Point defects in crystals that contain titanium compared by outward shift of the neighbours and density of states near the Fermi level

Below are outward shift of the neighbours and density of states near the Fermi level for 11 point defects in crystals that contain titanium. All values come from PBE calculations run in VASP.

```
crystal	crystal structure	defect	mean outward shift of neighbours (Å)	DOS within 0.4 eV of the Fermi level (states/eV per atom)
TiVO4	Cmmm	Ti-on-V antisite, +1% biaxial strain in the (001) plane, cell of 24 atoms	0.0	0.3
Ti4Si3Ge	Fmmm	Ge-on-Ti antisite (site 2 of 2), cell of 32 atoms	0.0	0.6
HfTiTa2Si8	Pm	Ta-on-Si antisite (site 3 of 8), cell of 24 atoms	0.1	0.4
HfTiCN	R3m	N vacancy, cell of 27 atoms	0.1	0.3
Ti3Se4	P6_3/m	Se vacancy (6-fold site), cell of 27 atoms	0.0	0.7
ZrTiSi2	Pmc2_1	Zr vacancy, cell of 31 atoms	-0.1	0.5
TiAl6W	C2/m	Al vacancy (next to 8 Al, 3 Ti and 1 W), cell of 23 atoms	0.0	0.4
TiTaNi4	F-43m	Ni-on-Ta antisite, cell of 24 atoms	0.0	1.1
Ti2Ni	antifluorite	Ni-on-Ti antisite, cell of 24 atoms	0.1	1.5
Ti2TaAl8Ru	Amm2	Al vacancy (next to 6 Al, 2 Ru, 1 Ta and 3 Ti), cell of 35 atoms	0.0	0.5
Ti3Al2MoN2	P3m1	N vacancy (next to 3 Mo and 3 Ti), cell of 31 atoms	0.0	0.5
```

Knowing the density of states near the Fermi level of a crystal in this table says little about its outward shift of the neighbours.